# Calculated change in volume per atom and distance to the site's neighbours for point defects in crystals that contain phosphorus

For each of 12 point defects in crystals that contain phosphorus, the change in volume per atom and distance to the site's neighbours were calculated with PBE, using Quantum ESPRESSO 7.5, and are entered in the table.

| crystal | crystal structure | defect | change in volume (%) | mean distance to neighbours (Å) |
|---|---|---|---|---|
| AlGaPN | R3m | Zn-doped, cell of 28 atoms | -0.848 | 2.00 |
| GaIn2P3 | P3m1 | Mg-doped, cell of 24 atoms | -0.755 | 2.51 |
| AlIn4As3P2 | R3m | 25% Cd | -0.693 | 2.60 |
| BaAl2P2 | P6_3/mmc | 6.25% Ge | 0.787 | 2.50 |
| Al2GaP3 | P3m1 | 8.33% Si | 0.865 | 2.43 |
| Li2MgPbP2O8 | P-3 | 4.17% N | 0.979 | 1.66 |
| Ga4AsP3 | P3m1 | Se-doped, cell of 32 atoms | 1.044 | 2.57 |
| MoP | WC type | Sb-doped, +2% biaxial strain in the (0001) plane, cell of 36 atoms | 1.058 | 2.63 |
| TaNbP2 | Imm2 | 16.7% Ge | 2.086 | 2.62 |
| BaCa2AsP | P4mm | Te-doped, cell of 30 atoms | 2.934 | 3.11 |
| AlGa5P6 | P3m1 | 20% Sn | 6.209 | 2.67 |
| InB2P3 | R3 | 12.5% Sn | 7.777 | 2.59 |

- InB2P3 with 12.5% Sn has the largest change in volume per atom, at 7.777 %. Zn-doped AlGaPN has the smallest, at -0.848 %.
- Most crystals with a larger distance to the site's neighbours have a larger change in volume per atom too, but the trend is not strict.
- Mg-doped GaIn2P3 goes against this: its distance to the site's neighbours is larger than that of Li2MgPbP2O8 with 4.17% N (2.51 Å against 1.66 Å), yet its change in volume per atom of -0.755 % is smaller than the 0.979 % of Li2MgPbP2O8 with 4.17% N.
- For Se-doped Ga4AsP3 and InB2P3 with 12.5% Sn the distance to the site's neighbours is almost equal (2.57 Å, 2.59 Å), while the change in volume per atom is 1.044 % for the first and 7.777 % for the second.